# Density, volume per atom and Fermi velocity for a set of crystals of two elements

Here are the density, volume per atom and Fermi velocity I calculated for 9 crystals of two elements, using PBEsol as implemented in VASP.

```
crystal     structure  density (g/cm³)  volume per atom (Å³)  mean Fermi velocity (×10⁵ m/s)
In2Pt    antifluorite             10.9                21.573                           11.38
AlSb        rock salt              5.3                23.123                            8.94
ScPd        CsCl type              7.2                17.431                            6.27
TiP         rock salt              4.4                14.994                            5.24
Ta2C             R-3m             15.1                13.726                            3.84
HfCu             R-3m             11.6                17.273                            3.34
Co3Ir            R-3m             13.2                11.635                            2.84
NiIr            P-3m1             16.6                12.531                            2.75
RuSi        NiAs type              7.7                13.951                            2.37
```

The volume per atom follows the Fermi velocity fairly well, in the sense that crystals whose Fermi velocity is higher mostly have a larger volume per atom too. Not every pair fits, though. Co3Ir has a Fermi velocity of 2.84 ×10⁵ m/s and RuSi one of 2.37 ×10⁵ m/s, so Co3Ir is the one with the higher Fermi velocity, and still its volume per atom of 11.635 Å³ is smaller than the 13.951 Å³ of RuSi. Of all the crystals in the table, In2Pt has the highest Fermi velocity, at 11.38 ×10⁵ m/s, while RuSi has the lowest, at 2.37 ×10⁵ m/s.